### A table of band gaps for crystals that contain gallium

The values in the table below are the band gaps of 6 crystals that contain gallium, calculated with optB88-vdW using VASP 6.6.1. Before these calculations, the structures were relaxed with LDA. The mean atomic mass in the table is not a result of the calculations but follows directly from the formula.

```
crystal	structure	band gap (eV)	mean atomic mass (u)
Ga2SbN3	P3m1	0.00	50.54
GaAs	wurtzite	0.46	72.32
Ga3AlAs4	Cm	0.69	66.98
GaAl3As4	Cm	1.12	56.29
Ga2BP3	Cc	1.13	40.53
AlGa2N3	P3m1	2.60	34.74
```

The mean atomic mass tends to move opposite to the band gap, in the sense that crystals whose band gap is larger mostly have a lower mean atomic mass. Ga3AlAs4 and Ga2SbN3 go against the trend. With a band gap of 0.69 eV, Ga3AlAs4 lies above Ga2SbN3 at 0.00 eV, while its mean atomic mass is higher, at 66.98 u against 50.54 u. The 3 crystals that contain aluminium have a mean band gap of 1.47 eV, while the others average 0.53 eV.